For each of 13 crystals that contain gallium, the table shows the elastic constant C11 and shear modulus. These figures were computed with PET-MAD-S 1.6, using UPET.

| crystal | C11 (GPa) | shear modulus (GPa) |
|---|---|---|
| GaAuTeSe (P3m1) | 77 | 7 |
| Ga5InSb6 (P3m1) | 86 | 27 |
| GaAg2Sn (P-6m2) | 79 | 7 |
| Ga4In2Sb4AsP (P3m1) | 98 | 30 |
| AlGa4InSb6 (P3m1) | 88 | 27 |
| GaTe (rock salt) | 100 | 29 |
| Al2GaH9 (P-3m1) | 116 | 45 |
| Ga2InSb2As (I-4m2) | 92 | 28 |
| Ga2InAu3C3 (P-62m) | 149 | 34 |
| Ga2Pt (antifluorite) | 124 | 9 |
| GaIn4Sb2As3 (R3m) | 83 | 24 |
| GaIn2As3 (P3m1) | 99 | 29 |
| Al2Ga3Sb3As2 (R3m) | 109 | 35 |

The elastic constant C11 ranges from 77 GPa for GaAuTeSe to 149 GPa for Ga2InAu3C3. Crystals with a higher shear modulus tend to have a higher elastic constant C11 as well. Compare Ga4In2Sb4AsP with Ga2Pt. With 30 GPa against 9 GPa, Ga4In2Sb4AsP has the higher shear modulus. Its elastic constant C11, however, is lower, at 98 GPa against 124 GPa.